The table lists band gap, ionisation energy and mean nearest-neighbour distance for 15 films that contain sodium. We compute every value with PBE, running VASP 6.6.1.

```
crystal,crystal structure,film,band gap (eV),ionisation energy (eV),mean nearest-neighbour distance (Å)
NaInF4(11-20),R-3m,5.8 Å,4.45,8.9,2.119
NaLiCl2O8(010),Amm2,10.2 Å,5.32,7.6,1.580
Na2BrF(110),P4/mmm,8.4 Å,4.39,6.5,2.528
NaTaO3(100),Cmcm,3.6 Å,2.83,6.5,1.988
NaAg4Br5(100),C2/m,12.0 Å,0.81,6.1,2.740
KNaCl2(11-20),R-3m,8.5 Å,4.37,6.1,2.820
NaBr(110),rock salt,6.4 Å,3.37,5.8,2.954
K4NaCl5(11-20),R-3m,6.6 Å,4.07,5.7,3.021
Na2BiSbO4(100),C2,5.9 Å,2.09,5.4,2.106
NaSbSeS(11-20),R3m,10.2 Å,1.07,4.7,2.626
NaYS2(11-20),R-3m,6.0 Å,1.69,4.6,2.690
NaGdO2(001),I4_1/amd,5.3 Å,2.42,4.0,2.281
KNaSe(100),Pnma,8.1 Å,1.68,3.5,2.979
NaCoO2(11-20),R-3m,5.9 Å,0.00,3.4,1.981
Na3Sb(10-10),P6_3/mmc,4.6 Å,0.37,2.8,2.869
```

When the band gap goes up, the ionisation energy mostly goes up with it. Compare NaGdO2(001) with NaAg4Br5(100). With 2.42 eV against 0.81 eV, NaGdO2(001) has the larger band gap, yet its ionisation energy of 4.0 eV comes out lower than the 6.1 eV we find for NaAg4Br5(100).